For 10 crystals of space group Pmm2 that contain oxygen we calculated the formation energy, minimum direct gap and effective electron mass with PBEsol in VASP. The values are set out in the following table.

| crystal | formation energy (eV/atom) | minimum direct gap (eV) | electron mass (mₑ) |
|---|---|---|---|
| ZrGe2SnO8 | −1.9740 | 0.9 | 0.23 |
| Mg2ZnCdO4 | −1.9640 | 2.1 | 0.24 |
| Na2MgGeO4 | −1.9006 | 0.3 | 0.26 |
| Ba3MgSn4O12 | −2.1850 | 1.3 | 0.29 |
| Ba3Sn4PbO12 | −2.1005 | 1.3 | 0.35 |
| Ca2HfSnO6 | −2.8152 | 3.2 | 0.37 |
| Ca2ZrSnO6 | −2.7610 | 3.0 | 0.41 |
| SrMgZrHfO6 | −3.1829 | 3.2 | 0.45 |
| LiZr2BiO6 | −2.6478 | 2.7 | 1.14 |
| Ca2TiSnO6 | −2.7159 | 3.3 | 1.75 |

The data suggest that the minimum direct gap is generally larger for crystals with a larger effective electron mass. LiZr2BiO6 and Ca2HfSnO6 are an exception: the effective electron mass of LiZr2BiO6 is larger (1.14 mₑ against 0.37 mₑ), but its minimum direct gap of 2.7 eV is smaller than that of Ca2HfSnO6 (3.2 eV). Going down the group, with only one element changing, the effective electron mass falls at each step: Ca2TiSnO6 1.75 mₑ, Ca2ZrSnO6 0.41 mₑ, Ca2HfSnO6 0.37 mₑ. The largest effective electron mass belongs to Ca2TiSnO6 (1.75 mₑ) and the smallest to ZrGe2SnO8 (0.23 mₑ).